We consider 7 sheets that contain indium. Their electron affinity, minimum direct gap and ionisation energy were calculated at the PBE+D3 level with CP2K and are listed in the table. Prior to these calculations, the structures were relaxed with PBE+D3(BJ).

\begin{tabular}{lrrrr}
\hline
crystal & form & electron affinity (eV) & minimum direct gap (eV) & ionisation energy (eV) \\
\hline
In2S3 & 3 layers & 6.03 & 0.8 & 6.710 \\
InClO & 2 layers & 5.22 & 2.7 & 7.727 \\
In2Sb2Te3Se3 & 2 layers & 5.00 & 0.5 & 5.364 \\
InSe & 3 layers & 4.64 & 0.9 & 5.456 \\
GaInS2 & 4 layers & 4.59 & 1.2 & 5.805 \\
InCuP2Se6 & single layer & 4.52 & 0.5 & 5.044 \\
InTe & parallel, Te over Te & 3.96 & 1.3 & 5.186 \\
\hline
\end{tabular}

In general, the electron affinity is larger where the ionisation energy is higher, with some exceptions. Compared with In2Sb2Te3Se3, GaInS2 has a higher ionisation energy (5.805 eV versus 5.364 eV) but an electron affinity that is smaller (4.59 eV versus 5.00 eV), contrary to the general tendency. The largest electron affinity in the table belongs to In2S3 (6.03 eV), and the smallest to InTe (3.96 eV).